# Calculated outward shift of the neighbours and maximum shift of a host atom for point defects in crystals that contain silicon

Calculations with PET-OMat-S in UPET 0.3.1 gave the outward shift of the neighbours and maximum shift of a host atom listed here. The table holds 7 point defects in crystals that contain silicon.

| crystal | crystal structure | defect | mean outward shift of neighbours (Å) | max. shift of a host atom (Å) |
|---|---|---|---|---|
| Si7C | P-43m | Si vacancy (next to 4 Si), cell of 31 atoms | −0.321 | 0.5 |
| Ta2W3Si5Ge5 | Cm | Si vacancy (next to 1 Ge, 4 Si, 4 Ta and 1 W), cell of 44 atoms | 0.006 | 0.1 |
| Ti8Si7Ge | Pmmm | Si vacancy (site 1 of 5), cell of 31 atoms | −0.016 | 0.1 |
| TiSi2 | Fddd | Ti vacancy, cell of 35 atoms | −0.044 | 0.1 |
| SiGe | wurtzite | Ge-on-Si antisite, cell of 36 atoms | 0.044 | 0.1 |
| Si2Ge5Sn | R3m | Ge vacancy (site 2 of 5), cell of 31 atoms | −0.600 | 2.1 |
| SiGe5N8 | Pm | N vacancy (site 3 of 8), cell of 27 atoms | −0.090 | 0.1 |

There is a tendency here. A larger maximum shift of a host atom mostly means a smaller outward shift of the neighbours. The largest outward shift of the neighbours in the table belongs to the Ge-on-Si antisite in SiGe. The smallest belongs to the Ge vacancy in Si2Ge5Sn.